## Films that contain oxygen: minimum direct gap, electron affinity and ionisation energy

This entry collects minimum direct gap, electron affinity and ionisation energy for 11 films that contain oxygen. None of the values is measured: I calculated all of them in VASP with rev-vdW-DF2. Before these calculations I relaxed the crystal structures with a different method, PBE.

<table>
<tr><th>crystal</th><th>crystal structure</th><th>film</th><th>minimum direct gap (eV)</th><th>electron affinity (eV)</th><th>ionisation energy (eV)</th></tr>
<tr><td>Mg2TiGeO6(0001)</td><td>–</td><td>9 Å, Ge at the surface</td><td>3.431</td><td>4.085</td><td>7.47</td></tr>
<tr><td>ZrHfO4(100)</td><td>Pmmn</td><td>7.2 Å</td><td>3.594</td><td>2.677</td><td>6.22</td></tr>
<tr><td>HfO2(100)</td><td>Pca2_1</td><td>10.5 Å</td><td>4.041</td><td>3.240</td><td>7.28</td></tr>
<tr><td>NbCuO3(100)</td><td>C2/m</td><td>10.2 Å</td><td>1.389</td><td>4.386</td><td>5.77</td></tr>
<tr><td>ZrO2(010)</td><td>P2_1/c</td><td>10.5 Å</td><td>1.766</td><td>2.164</td><td>3.93</td></tr>
<tr><td>SiGeO4(010)</td><td>Cmmm</td><td>6.2 Å</td><td>2.331</td><td>5.874</td><td>8.21</td></tr>
<tr><td>In2O3(0001)</td><td>R-3c</td><td>7.4 Å</td><td>1.487</td><td>5.340</td><td>6.83</td></tr>
<tr><td>MgTiO3(0001)</td><td>–</td><td>9 Å, Ti at the surface</td><td>2.188</td><td>2.488</td><td>4.59</td></tr>
<tr><td>Mg2TiSnO6(0001)</td><td>–</td><td>9 Å, Sn at the surface</td><td>1.964</td><td>3.985</td><td>5.95</td></tr>
<tr><td>Cs6IClO2(11-20)</td><td>P-6m2</td><td>16.2 Å</td><td>1.012</td><td>1.595</td><td>2.61</td></tr>
<tr><td>TiSnO4(010)</td><td>Cmmm</td><td>10.1 Å</td><td>1.468</td><td>5.878</td><td>7.35</td></tr>
</table>

The ionisation energy ranges from 2.61 eV for Cs6IClO2(11-20) to 8.21 eV for SiGeO4(010). On the whole, the electron affinity is larger where the ionisation energy is higher. Compare HfO2(100) and NbCuO3(100). Although the ionisation energy of HfO2(100) (7.28 eV) is higher than that of NbCuO3(100) (5.77 eV), the electron affinity of HfO2(100) (3.240 eV) is smaller than that of NbCuO3(100) (4.386 eV). Likewise, Mg2TiGeO6(0001) runs against the tendency when set beside In2O3(0001): its ionisation energy is higher (7.47 eV against 6.83 eV), while its electron affinity is smaller (4.085 eV against 5.340 eV).